Below you will find 6 sheets that contain bromine. Their band gap and maximum atomic spin moment were computed with HSE06 in VASP. The crystal structures had been relaxed with rev-vdW-DF2 before these calculations.

```
crystal            form  band gap (eV)  max. spin moment of an atom (μB)
FeBr3          2 layers           2.09                              4.01
CrBr3      single layer           3.07                              3.10
CrSBr      single layer           1.94                              3.09
CrGaS2Br2  single layer           1.63                              3.07
CoNiBr4        2 layers           2.69                              2.62
VBr3       single layer           2.50                              1.94
```

The band gap ranges from 1.63 eV for CrGaS2Br2 up to 3.07 eV for CrBr3. Knowing the maximum atomic spin moment of one of these crystals tells you little about its band gap.